Ionisation energy, band gap, mean nearest-neighbour distance and electron affinity of films that contain magnesium

For 14 films that contain magnesium I calculated the ionisation energy, band gap, mean nearest-neighbour distance and electron affinity with PBE, running the calculations in VASP. The table lists the results.

| crystal | crystal structure | film | ionisation energy (eV) | band gap (eV) | mean nearest-neighbour distance (Å) | electron affinity (eV) |
|---|---|---|---|---|---|---|
| SrMg2Bi2(11-20) | P-3m1 | 9.7 Å | 4.066 | 0.70 | 3.014 | 3.37 |
| MgCdTe2(11-20) | R3m | 4.6 Å | 5.683 | 2.35 | 2.760 | 3.33 |
| Mg5Te3Se2(100) | C2/m | 13.7 Å | 5.156 | 1.17 | 2.739 | 3.98 |
| MgZnCdTe3(11-20) | P3m1 | 6.8 Å | 5.398 | 1.81 | 2.718 | 3.59 |
| MgZn4Te5(11-20) | R3m | 4.4 Å | 5.508 | 2.42 | 2.613 | 3.09 |
| Mg4CdSe5(11-20) | R3m | 4.3 Å | 6.252 | 2.76 | 2.522 | 3.49 |
| Mg2PCl(11-20) | P3m1 | 5.9 Å | 4.932 | 1.11 | 2.481 | 3.82 |
| Mg2ZnCdS4(11-20) | P3m1 | 6.0 Å | 6.171 | 2.64 | 2.383 | 3.54 |
| MgZn3SeS3(11-20) | R3m | 5.9 Å | 6.026 | 2.56 | 2.331 | 3.47 |
| Mg3Br4F2(100) | I4/mmm | 11.8 Å | 7.250 | 3.41 | 2.273 | 3.84 |
| MgZnO2(001) | I4_1/amd | 8.6 Å | 4.577 | 1.28 | 2.122 | 3.30 |
| MgO(0001) | – | 11 Å, Mg at the surface | 5.537 | 3.31 | 2.034 | 2.22 |
| MgGeN2(010) | Pna2_1 | 16.6 Å | 5.480 | 2.14 | 1.907 | 3.34 |
| MgSiN2(100) | Pna2_1 | 10.6 Å | 4.769 | 2.13 | 1.789 | 2.64 |

- Most crystals with a larger band gap also come out with a higher ionisation energy.
- Compare MgZnO2(001) with Mg2PCl(11-20). With 1.28 eV against 1.11 eV, MgZnO2(001) has a larger band gap, yet its ionisation energy of 4.577 eV is lower than the 4.932 eV of Mg2PCl(11-20).
- The band gap is largest for Mg3Br4F2(100), at 3.41 eV, and smallest for SrMg2Bi2(11-20), at 0.70 eV.